**Table of density and mean nearest-neighbour distance for crystals that contain nickel**

This entry collects density and mean nearest-neighbour distance for 18 crystals that contain nickel. The values come from PBE calculations carried out in the unnamed code. The mean atomic mass given for each crystal follows from its formula alone.

| crystal | structure | mean atomic mass (u) | density (g/cm³) | mean nearest-neighbour distance (Å) |
|---|---|---|---|---|
| YNiSb | half-Heusler | 89.79 | 6.944 | 2.7554 |
| NiRu11 | P-6m2 | 97.54 | 11.934 | 2.6342 |
| Ni3Te2 | P2_1/m | 86.26 | 8.082 | 2.5475 |
| Al2FeNi | Heusler | 42.13 | 5.887 | 2.4899 |
| Fe7Co4Ni3 | P4/mmm | 57.34 | 8.269 | 2.4696 |
| AlNi3 | Fm-3m | 50.77 | 7.390 | 2.4562 |
| Mn4Al4Co3NiSi4 | P-43m | 42.22 | 6.231 | 2.4277 |
| NiIr2RuSi8 | P2/m | 64.07 | 7.106 | 2.3993 |
| Ni2Pd2Si3Ge | Pm | 60.89 | 7.178 | 2.3812 |
| Co2NiPdGe4 | Pm | 71.69 | 8.384 | 2.3724 |
| Ti3Co2Ni2Si5 | Pmm2 | 43.27 | 5.072 | 2.3721 |
| Ni4IrSi10 | Immm | 47.19 | 5.667 | 2.3579 |
| CoNiSi3Ge | R3m | 45.75 | 5.569 | 2.3369 |
| CoNiSi4 | P4/nmm | 38.33 | 4.886 | 2.3133 |
| Co2NiPdP2 | P-62m | 57.49 | 8.080 | 2.2821 |
| Ni2B | I4/mcm | 42.73 | 8.067 | 2.1328 |
| NiO | NiAs type | 37.35 | 6.677 | 2.1037 |
| CoNiO3 | R3c | 33.12 | 6.165 | 1.9021 |

On the whole, the mean nearest-neighbour distance tends to be larger where the mean atomic mass is higher. The tendency does not hold for Co2NiPdP2 and Al2FeNi. Although Co2NiPdP2 has a higher mean atomic mass (57.49 u, against 42.13 u for Al2FeNi), its mean nearest-neighbour distance of 2.2821 Å is smaller than the 2.4899 Å of Al2FeNi. Of the crystals listed, YNiSb has the largest mean nearest-neighbour distance (2.7554 Å) and CoNiO3 the smallest (1.9021 Å). The densities are probably slightly low, since PBE usually gives volumes a little larger than measured.